The table below lists the distance to the site's neighbours and change in volume per atom of 14 point defects in crystals that contain scandium, as calculated with PBE in Quantum ESPRESSO.

```
crystal     crystal structure                      defect  mean distance to neighbours (Å)  change in volume (%)
ScRuP                   P-62m                    16.7% Hf                             2.82                  0.15
Sc2AlN3                P4/nmm  Sn-doped, cell of 48 atoms                             2.22                  1.16
ScAlGa2O6                  R3  Zr-doped, cell of 40 atoms                             2.13                  2.01
Y3Sc4N7                   R3m                     14.3% C                             2.43                  1.59
Sc5In3N8                   Cm  Cd-doped, cell of 32 atoms                             2.40                  0.39
Sc3Al2N5                 R-3m                    16.7% Hf                             2.22                  0.49
ScInN2                   R-3m  Ti-doped, cell of 32 atoms                             2.21                 -1.42
Sc2AlInN4                P2/m  Pb-doped, cell of 32 atoms                             2.34                  1.73
ScAlO3                    R3c                    12.5% Co                             1.96                 -0.03
YScInN3                 P-3m1                     16.7% C                             2.43                  1.61
NaScAg2As2              P-62m  Ca-doped, cell of 36 atoms                             3.28                  0.82
ScAg                CsCl type  Zr-doped, cell of 32 atoms                             2.98                  0.07
ScAlN2                   R-3m                      25% Si                             2.75                 16.89
ScNiSb           half-Heusler  Pb-doped, cell of 24 atoms                             2.71                  0.90
```

Of the crystals in the table, Ca-doped NaScAg2As2 has the largest distance to the site's neighbours, at 3.28 Å, and ScAlO3 with 12.5% Co has the smallest, at 1.96 Å. No clear relation between distance to the site's neighbours and change in volume per atom is apparent in this table.